This table gives calculated values of band gaps for 8 crystals of space group Ibam. The calculations were done with PBE in VASP. Only the mean atomic mass column was not calculated in this way: it is taken from the formula. Band gaps calculated with PBE are usually smaller than measured ones.

```
crystal  band gap (eV)  mean atomic mass (u)
BP                 0.0                    21
SiS2               3.1                    31
ZnSn2N2            0.0                    66
Rb3YP2             1.0                    68
ZnSe2              0.8                    74
In2CdO2            0.3                    75
BeTe2              0.2                    88
Zr                 0.0                    91
```

Sorting the table by band gap does not put the mean atomic mass into any recognisable order.